# Point defects in crystals that contain zinc, maximum gap near the Fermi level and maximum atomic spin moment

We ran r2SCAN calculations in VASP 6.6.1 for 13 point defects in crystals that contain zinc. The table gives the resulting maximum gap near the Fermi level and maximum atomic spin moment for each of them.

```
crystal      crystal structure                        defect  max. gap near the Fermi level (eV)  max. spin moment of an atom (μB)
ZnO                zinc blende    Co-doped, cell of 32 atoms                                 0.8                              2.61
MgZn4O5                 I4/mmm    Cu-doped, cell of 50 atoms                                 0.7                              0.64
Zn2AlGa3O8                R-3m  Zn vacancy, cell of 27 atoms                                 2.9                              0.52
MgZn2CdO4                  R3m  Cd vacancy, cell of 31 atoms                                 1.0                              0.50
Y4MgZnS8                 F-43m                       12.5% P                                 0.6                              0.33
ZnGeN2                    R-3m  Ge vacancy, cell of 27 atoms                                 1.5                              0.29
Mg2Zn3S5                   R3m    Sb-doped, cell of 40 atoms                                 1.3                              0.27
Zn4SeS3                  P-43m    Ga-doped, cell of 32 atoms                                 1.7                              0.26
Zn3Al2Se6                   R3                      16.7% In                                 1.5                              0.25
MgZnCd2TeS3                 Pm    Tl-doped, cell of 32 atoms                                 0.6                              0.20
ZnF2                      Pbcn  Zn vacancy, cell of 23 atoms                                 4.8                              0.14
ZnCu2SiSe4              Pmn2_1    Sb-doped, cell of 32 atoms                                 0.6                              0.12
MgZnSiO4                  Imma     B-doped, cell of 56 atoms                                 3.5                              0.10
```

The largest maximum atomic spin moment in the table belongs to Co-doped ZnO, with 2.61 μB, and the smallest to B-doped MgZnSiO4, with 0.10 μB. Knowing the maximum gap near the Fermi level of a crystal here does not tell you much about its maximum atomic spin moment. Averaged over the 5 crystals that contain oxygen, the maximum atomic spin moment is 0.87 μB. For the remaining crystals the mean is 0.23 μB.